## Comparing crystals that contain oxygen by minimum direct gap and effective electron mass

Each row of the table is one of 8 crystals that contain oxygen, with its minimum direct gap and effective electron mass as obtained from TPSS calculations in Quantum ESPRESSO 7.5. The crystal structures used here were relaxed beforehand with PBE.

| crystal | structure | minimum direct gap (eV) | electron mass (mₑ) |
|---|---|---|---|
| Li2TaCo3O8 | R-3m | 1.081 | 1.15 |
| Ba2SrO3 | P-3m1 | 2.622 | 0.53 |
| Na2TaNbO6 | R3 | 2.876 | 0.73 |
| YAlO3 | cubic perovskite | 3.602 | 0.46 |
| LaScO3 | P3m1 | 3.873 | 1.02 |
| CsNbO3 | Amm2 | 4.410 | 1.06 |
| LaYO3 | P3m1 | 4.616 | 1.01 |
| Zr2HfO6 | C2 | 5.123 | 0.64 |

The largest minimum direct gap in the table belongs to Zr2HfO6 (5.123 eV), and the smallest to Li2TaCo3O8 (1.081 eV). In this table, the effective electron mass and the minimum direct gap show no clear relation to each other.